**Density of states near the Fermi level, Fermi velocity and mean nearest-neighbour distance of selected crystals of space group R3m**

Below are 14 crystals of space group R3m with their density of states near the Fermi level, Fermi velocity and mean nearest-neighbour distance. The values come from LAK calculations in VASP.

| crystal | DOS within 0.2 eV of the Fermi level (states/eV per atom) | mean Fermi velocity (×10⁵ m/s) | mean nearest-neighbour distance (Å) |
|---|---|---|---|
| MgSiAsP | 0.2 | 2.654 | 2.355 |
| ZrHfCN | 0.2 | 8.735 | 2.306 |
| TaNbCN | 0.3 | 7.979 | 2.204 |
| HfTaCN | 0.3 | 7.701 | 2.242 |
| ZrTiCN | 0.3 | 6.726 | 2.229 |
| ZrTaCN | 0.3 | 7.338 | 2.247 |
| TaMoCN | 0.3 | 5.727 | 2.150 |
| ZrNbCN | 0.3 | 6.314 | 2.279 |
| VWCN | 0.4 | 4.551 | 2.078 |
| SnPbSbP | 0.5 | 7.189 | 2.810 |
| VWPC | 0.5 | 3.665 | 2.195 |
| HfTaSiC | 0.6 | 4.210 | 2.356 |
| TaNbSiC | 0.6 | 4.938 | 2.336 |
| HgRuP2 | 0.8 | 3.755 | 2.327 |

No clear link between the density of states near the Fermi level and the mean nearest-neighbour distance can be seen here. Of all the entries, SnPbSbP has the largest mean nearest-neighbour distance, at 2.810 Å. The smallest is that of VWCN, at 2.078 Å.

Calculations of this kind do not show whether all of these crystals can be made, and some exist only on paper.